### Table of distance to the site's neighbours, density of states near the Fermi level and change in volume per atom for point defects in crystals that contain chromium

All 10 point defects in crystals that contain chromium in the table were calculated in VASP with r2SCAN, and the distance to the site's neighbours, density of states near the Fermi level and change in volume per atom given are the resulting values.

```
crystal,crystal structure,defect,mean distance to neighbours (Å),DOS within 0.4 eV of the Fermi level (states/eV per atom),change in volume (%)
Cr2Se3,R-3,12.5% Co,2.476,0.287,-2.988
Cr3Ir,Pm-3n,25% Ru,2.557,1.298,-0.287
CrCo2Si,Heusler,"Mn-doped, cell of 32 atoms",2.423,0.417,-0.004
Cr2Mo2CN3,P3m1,12.5% V,2.070,0.425,0.465
Cr3Si,Pm-3n,25% Zn,2.524,0.644,0.837
TiCrP,P-62m,11.1% As,2.370,0.615,1.315
TaCr2,cubic Laves,"Mo-doped, cell of 24 atoms",2.508,0.963,1.639
CrO2,P4_2/mnm,"Sc-doped, cell of 24 atoms",2.048,0.307,2.962
Cr3Ga,Pm-3n,25% Hg,2.675,0.677,4.359
Nb3CrMoN5,P3m1,20% S,2.500,0.581,8.082
```

Broadly speaking, crystals whose distance to the site's neighbours is larger mostly have a higher density of states near the Fermi level too. One exception is Cr2Se3 with 12.5% Co against Cr2Mo2CN3 with 12.5% V: Cr2Se3 with 12.5% Co has the larger distance to the site's neighbours (2.476 Å against 2.070 Å), yet its density of states near the Fermi level is lower, at 0.287 states/eV per atom compared with 0.425 states/eV per atom. Cr3Ir with 25% Ru has the highest density of states near the Fermi level in the table, at 1.298 states/eV per atom, while Cr2Se3 with 12.5% Co has the lowest density of states near the Fermi level, at 0.287 states/eV per atom.